# Calculated minimum direct gaps for crystals of space group R3m

Here we look at 10 crystals of space group R3m. The table shows their minimum direct gaps. We calculated these values with GLLB-SC, using GPAW 26.7.0. All structures had been relaxed in advance. That relaxation used PBE+D3(BJ), a different method. The mean atomic mass was not computed by the program. It is simply worked out from the formula.

```
crystal    mean atomic mass (u)  minimum direct gap (eV)
Bi2Te2S                     141                    1.195
BiSbTe2Se                   133                    0.234
YInSe2S                      79                    2.813
SbAsTe2S                     97                    0.513
InS                          73                    1.582
InBiSe3                     112                    1.301
W3MoS8                       75                    2.036
CaMgPCl                      33                    3.928
GaSe                         74                    1.502
W4SeS7                       87                    2.015
```

Now compare the mean atomic mass with the minimum direct gap. Crystals with a higher mean atomic mass mostly have a smaller minimum direct gap. This is a tendency, not a strict rule. Be careful with this trend. For YInSe2S, the mean atomic mass is 79 u and the minimum direct gap is 2.813 eV. For InS, the mean atomic mass is 73 u and the minimum direct gap is 1.582 eV. Here the higher mean atomic mass comes with a minimum direct gap that is larger. Which crystal has the largest minimum direct gap? The answer is CaMgPCl, with 3.928 eV. The smallest minimum direct gap is found for BiSbTe2Se, with 0.234 eV. Some crystals contain tellurium. There are 3 of them. On average, their minimum direct gap is 0.647 eV. For the others, the average is 2.168 eV.